Table of point defects in crystals that contain tellurium with computed density of states near the Fermi level and maximum shift of a host atom

We computed density of states near the Fermi level and maximum shift of a host atom with rev-vdW-DF2 in VASP for 8 point defects in crystals that contain tellurium, and the table gives the results.

```
crystal	crystal structure	defect	DOS within 0.4 eV of the Fermi level (states/eV per atom)	max. shift of a host atom (Å)
VFeTe4	P-6m2	Te vacancy (next to 3 V), cell of 23 atoms	0.8	1.7
TiMoTe4	P-6m2	Te-on-Mo antisite, cell of 24 atoms	0.7	0.7
TaMoTe4	P-6m2	Mo-on-Te antisite (next to 3 Mo), cell of 24 atoms	0.6	0.2
HfNbTe4	P-6m2	Cu interstitial, cell of 25 atoms	0.6	0.2
PtTeSe	P-3m1	Te interstitial, cell of 25 atoms	0.4	1.8
NbWTe3S	P3m1	W-on-Te antisite (site 1 of 3), cell of 24 atoms	0.3	0.1
ZrHfTe2Se2	P-3m1	Zr-on-Hf antisite, cell of 24 atoms	0.3	0.0
ZrHfTeSe3	P3m1	Hf-on-Zr antisite, cell of 24 atoms	0.2	0.0
```

The density of states near the Fermi level and the maximum shift of a host atom tend to go up together: where the density of states near the Fermi level is higher, the maximum shift of a host atom is mostly larger as well. The tendency does not hold for the Te-on-Mo antisite in TiMoTe4 compared with the Te interstitial in PtTeSe. Although the density of states near the Fermi level of the Te-on-Mo antisite in TiMoTe4 is higher, at 0.7 states/eV per atom against 0.4 states/eV per atom, its maximum shift of a host atom of 0.7 Å is smaller than the 1.8 Å of the Te interstitial in PtTeSe. If we split the table, the 3 crystals that contain hafnium average 0.1 Å in maximum shift of a host atom, the remaining ones 0.9 Å.